For 8 crystals of space group R-3m, the formation energy and density of states near the Fermi level have been calculated with PBE, using CP2K. The results are collected in the table below.

\begin{tabular}{lrr}
\hline
crystal & formation energy (eV/atom) & DOS within 0.2 eV of the Fermi level (states/eV per atom) \\
\hline
Cu5Pt & 0.33 & 0.5 \\
Li4InAuSn2 & -0.37 & 0.3 \\
Cd2AuPtGe2 & -0.18 & 0.3 \\
Li2ScTaCo4 & 0.02 & 0.8 \\
CrW4 & 0.07 & 0.5 \\
Ta2CS & -0.75 & 0.3 \\
Rh3Pb2Se2 & -0.21 & 0.5 \\
ZrHfSe4 & -1.03 & 0.3 \\
\hline
\end{tabular}

At the upper end of the range, Cu5Pt reaches a formation energy of 0.33 eV/atom. At the lower end stands ZrHfSe4, with −1.03 eV/atom. A higher density of states near the Fermi level is, for the most part, accompanied by a higher formation energy. This does not hold for Li2ScTaCo4 and Cu5Pt. The density of states near the Fermi level is 0.8 states/eV per atom for Li2ScTaCo4 and 0.5 states/eV per atom for Cu5Pt, while the formation energy is 0.02 eV/atom and 0.33 eV/atom, so the formation energy of Li2ScTaCo4 is lower.